Formation energy, volume per atom and minimum direct gap of crystals of space group Pmm2

Here are formation energy, volume per atom and minimum direct gap of 13 crystals of space group Pmm2. Every number comes from a PBE+D3(BJ) calculation in VASP 6.6.1.

| crystal | formation energy (eV/atom) | volume per atom (Å³) | minimum direct gap (eV) |
|---|---|---|---|
| ZrSiGe2O8 | −2.11 | 10.94 | 2.5 |
| HfSiGe2O8 | −2.15 | 10.92 | 2.7 |
| AgAuICl | −0.19 | 25.55 | 0.2 |
| ZrHfTi2O8 | −3.22 | 10.51 | 2.3 |
| LaNbBr2N2 | −1.38 | 22.56 | 0.9 |
| Y2HSe2I | −1.59 | 23.30 | 0.4 |
| MgCdI2Br2 | −1.18 | 35.78 | 2.4 |
| ScBiO3 | −2.27 | 14.80 | 1.2 |
| W2TeSe3 | −0.42 | 21.03 | 0.9 |
| CaTiCl2O2 | −2.56 | 18.34 | 1.5 |
| WMo3Se8 | −0.65 | 19.77 | 1.0 |
| ZrHfSi2O8 | −2.71 | 11.04 | 3.0 |
| ZrTiI2N2 | −1.45 | 22.18 | 0.4 |

Volume per atom and minimum direct gap run against each other here: a larger volume per atom mostly comes with a smaller minimum direct gap. The tendency breaks for MgCdI2Br2 and W2TeSe3. Although the volume per atom of MgCdI2Br2 (35.78 Å³) is larger than that of W2TeSe3 (21.03 Å³), the minimum direct gap of MgCdI2Br2 (2.4 eV) is larger than that of W2TeSe3 (0.9 eV). A further exception is ZrHfSi2O8 against ZrHfTi2O8. ZrHfSi2O8 has 11.04 Å³ for volume per atom and ZrHfTi2O8 has 10.51 Å³, so ZrHfSi2O8 has the larger volume per atom, while the minimum direct gap of ZrHfSi2O8 (3.0 eV) is larger than that of ZrHfTi2O8 (2.3 eV). Minimum direct gap ranges from 0.2 eV for AgAuICl to 3.0 eV for ZrHfSi2O8.